For 11 crystals of space group P2/m, the lattice parameter a and density of states near the Fermi level were calculated with rev-vdW-DF2, using Quantum ESPRESSO 7.5, and the results are collected in the following table. The column of mean atomic masses was derived from the formulas, not from the calculations.

```
crystal  a (Å)  mean atomic mass (u)  DOS within 0.2 eV of the Fermi level (states/eV per atom)
PtReSe4   5.39                   116                                                      0.587
TaSnS4    5.72                    71                                                      0.422
ZrPdSe4   5.92                    86                                                      0.301
MoSnTe4   6.17                   121                                                      0.650
PtReS4    5.13                    85                                                      0.546
WSnTe4    6.21                   135                                                      0.518
TaPtSe4   5.93                   115                                                      0.545
PdPtS4    4.71                    72                                                      0.222
HfPdSe4   5.91                   100                                                      0.272
CoAgTe4   5.20                   113                                                      0.571
ZrWTe4    6.46                   131                                                      0.659
```

The lattice parameter a ranges from 4.71 Å for PdPtS4 to 6.46 Å for ZrWTe4. On the whole, a higher mean atomic mass is accompanied by a larger lattice parameter a, though some exceptions occur. If PtReSe4 is compared with ZrPdSe4, the tendency is seen to be reversed. The mean atomic mass of PtReSe4 (116 u) is higher than that of ZrPdSe4 (86 u), whereas its lattice parameter a (5.39 Å) is smaller than that of ZrPdSe4 (5.92 Å).